Below are 20 tungsten-doped crystals that contain nitrogen with their density of states near the Fermi level, substitution energy and change in volume per atom. All values are calculated, with r2SCAN in VASP 6.6.1.

```
crystal	crystal structure	defect	DOS within 0.4 eV of the Fermi level (states/eV per atom)	substitution energy (eV)	change in volume (%)
ZrTiN2	R-3m	W-doped, cell of 28 atoms	0.4	3.65	0.17
HfTiN2	P4/mmm	W-doped, cell of 32 atoms	0.4	3.88	0.10
Ti2NbMoN4	P-3m1	W-doped, cell of 32 atoms	0.6	0.36	0.07
TiMoN2	P-6	W-doped, cell of 36 atoms	0.3	0.18	0.03
Ta2NbN3	P-6	W-doped, cell of 36 atoms	0.2	2.74	-0.32
TaNbCN	R-3m	W-doped, cell of 32 atoms	0.3	2.10	-0.32
TaNb2N3	Amm2	W-doped, cell of 30 atoms	0.1	1.76	-0.47
Ti2NbN3	I4/mmm	W-doped, cell of 30 atoms	0.4	2.42	-0.53
TaNb2CN2	P3m1	W-doped, cell of 24 atoms	0.3	1.20	-0.59
NbCrN	P4/nmm	W-doped, cell of 24 atoms	0.4	1.98	-0.60
Nb2Cr2CN	P4mm	W-doped, cell of 24 atoms	0.4	1.13	-0.77
Hf3TiN4	Pmmm	W-doped, cell of 32 atoms	0.3	3.84	-0.82
Zr2NbC2N	P-3m1	W-doped, cell of 24 atoms	0.2	1.56	-0.85
Hf2CN	R-3m	W-doped, cell of 28 atoms	0.2	3.13	-1.02
Zr2Hf2CN3	R-3m	W-doped, cell of 32 atoms	0.2	3.98	-1.03
HfTi2N3	P-3m1	W-doped, cell of 24 atoms	0.4	3.80	-1.28
HfTi2CN2	P3m1	W-doped, cell of 24 atoms	0.4	2.87	-1.38
ZrHfCN	R3m	W-doped, cell of 28 atoms	0.2	3.13	-1.43
Zr2TaC2N	I4/mmm	W-doped, cell of 30 atoms	0.3	2.56	-1.59
Hf4CN	Cmmm	W-doped, cell of 24 atoms	0.4	1.15	-1.76
```

Sorting the crystals by substitution energy does not bring their density of states near the Fermi level into any recognisable order.

All defects are treated as neutral. Their energies refer to exchange of atoms with the pure elements.